This entry collects the effective electron mass and band gap of 12 crystals that contain oxygen. The values are results of PBEsol calculations performed with VASP.

```json
[
  {"crystal": "Na4SnO3", "structure": "Cc", "electron mass (mₑ)": 1.4, "band gap (eV)": 1.828},
  {"crystal": "InGaZnO4", "structure": "R3m", "electron mass (mₑ)": 0.2, "band gap (eV)": 1.159},
  {"crystal": "ZrSiSn2O8", "structure": "Cmm2", "electron mass (mₑ)": 0.3, "band gap (eV)": 1.984},
  {"crystal": "YAgSO", "structure": "R3m", "electron mass (mₑ)": 0.3, "band gap (eV)": 0.815},
  {"crystal": "AlPb2SbO6", "structure": "P4/mmm", "electron mass (mₑ)": 0.3, "band gap (eV)": 1.021},
  {"crystal": "Li8SeO3", "structure": "Pm-3m", "electron mass (mₑ)": 0.6, "band gap (eV)": 2.655},
  {"crystal": "BaGa2O4", "structure": "Cc", "electron mass (mₑ)": 0.4, "band gap (eV)": 3.010},
  {"crystal": "KSrHfBiO6", "structure": "F-43m", "electron mass (mₑ)": 0.4, "band gap (eV)": 1.538},
  {"crystal": "RbLaPdO3", "structure": "Imm2", "electron mass (mₑ)": 0.5, "band gap (eV)": 0.875},
  {"crystal": "Sr3ScNbO7", "structure": "I4mm", "electron mass (mₑ)": 0.4, "band gap (eV)": 0.438},
  {"crystal": "TiSeO4", "structure": "Cmmm", "electron mass (mₑ)": 0.4, "band gap (eV)": 0.763},
  {"crystal": "Mg2Pd3O8", "structure": "P6_3mc", "electron mass (mₑ)": 1.4, "band gap (eV)": 0.782}
]
```

The largest band gap in the table belongs to BaGa2O4 (3.010 eV). The smallest is that of Sr3ScNbO7 (0.438 eV). Comparison of the effective electron mass with the band gap reveals no consistent tendency in either direction.